Density and minimum optical phonon frequency of crystals that contain zirconium

Calculated with r2SCAN+D3(BJ) in the unnamed code, the density and minimum optical phonon frequency of 12 crystals that contain zirconium are summarized in the following table. Unlike the other columns, the mean atomic mass is obtained from the formula rather than from the calculations.

```
crystal  structure  mean atomic mass (u)  density (g/cm³)  min. optical phonon at Γ (cm⁻¹)
ZrSnTe4      P-3m1                120.06            6.251                               20
ZrPtSi        Pnma                104.80           10.795                               78
ZrSnSe4      P-3m1                 87.64            5.616                               23
ZrPt3S8      P-3m1                 77.75            6.474                             -109
ZrHf3S8      P-3m1                 73.60            5.444                               59
Zr3HfS8      P-4m2                 59.05            4.806                              -74
ZrSnS4       P-3m1                 56.36            4.100                               28
ZrTiS4       P-3m1                 44.56            3.534                               33
ZrO2      I4_1/amd                 41.07            4.779                              133
ZrO2      P4_2/mnm                 41.07            5.337                              111
ZrGeO4        Cmmm                 37.98            5.711                              126
ZrSiO4    I4_1/amd                 30.55            4.665                              133
```

- For ZrSnS4 28 cm⁻¹, ZrSnSe4 23 cm⁻¹, ZrSnTe4 20 cm⁻¹, each step down the group lowers the minimum optical phonon frequency.
- Across the table, mean atomic mass and minimum optical phonon frequency broadly move in opposite directions.
- For ZrPtSi and Zr3HfS8, the trend does not hold: the mean atomic mass is 104.80 u for ZrPtSi and 59.05 u for Zr3HfS8, whereas the minimum optical phonon frequency is 78 cm⁻¹ and -74 cm⁻¹, respectively, so the minimum optical phonon frequency of ZrPtSi is higher.
- Nor does the tendency hold for ZrSnTe4 and ZrPt3S8. Here the mean atomic mass of ZrSnTe4, 120.06 u, is higher than the 77.75 u of ZrPt3S8, but the corresponding minimum optical phonon frequency values are 20 cm⁻¹ and -109 cm⁻¹, so the minimum optical phonon frequency of ZrSnTe4 is higher.
- Averaged over the 4 crystals that contain oxygen, the minimum optical phonon frequency is 126 cm⁻¹. The remaining ones average 7 cm⁻¹.

The table reports imaginary phonon frequencies with a negative sign. A structure showing one or more of them is unstable in its present form.